### Minimum optical phonon frequency and longitudinal speed of sound of crystals of three elements

The table lists 15 crystals of three elements together with their minimum optical phonon frequency and longitudinal speed of sound, as calculated with PET-OMat-S in UPET. The mean atomic mass is given by the formula of each crystal and is not an output of the calculations.

| crystal | min. optical phonon at Γ (cm⁻¹) | longitudinal speed of sound (km/s) | mean atomic mass (u) |
|---|---|---|---|
| NbV3O8 (Cmmm) | -84.93 | 8.55 | 31.14 |
| MoSeO4 (Cmmm) | -228.29 | 6.86 | 39.82 |
| Ti4Al7Rh (Pmmm) | 91.53 | 6.86 | 40.27 |
| TiNb3N4 (Imm2) | 205.98 | 8.80 | 47.83 |
| VAlMo (I4mm) | 191.49 | 6.24 | 57.96 |
| Sc5As4Se (I4/m) | 104.97 | 5.62 | 60.34 |
| ScFeRh (Imma) | 107.62 | 5.02 | 67.90 |
| TiNbGe4 (F222) | 97.96 | 5.69 | 71.88 |
| Ni2AgRh (P3m1) | 58.69 | 4.89 | 82.04 |
| Hf5Ti3C4 (P3m1) | 29.48 | 4.79 | 90.34 |
| CoNiPt (I4mm) | 130.63 | 4.83 | 104.24 |
| TiW3N2 (Imm2) | 100.61 | 5.53 | 104.57 |
| NiPtGe (Pmn2_1) | 43.31 | 3.85 | 108.80 |
| GaIn2Sb3 (P3m1) | 24.95 | 3.42 | 110.77 |
| CoIr2Ru2 (R3m) | 76.31 | 5.71 | 129.10 |

As a rough rule here, the higher the mean atomic mass, the lower the longitudinal speed of sound. Compare CoIr2Ru2 with Ni2AgRh. The mean atomic mass is higher for CoIr2Ru2 (129.10 u against 82.04 u), but the longitudinal speed of sound of CoIr2Ru2 is higher (5.71 km/s against 4.89 km/s). The mean longitudinal speed of sound is 7.68 km/s among the 3 crystals that contain niobium and 5.30 km/s among those that don't. Where the table gives a negative frequency, the frequency is really imaginary, so that structure is not stable in the form shown.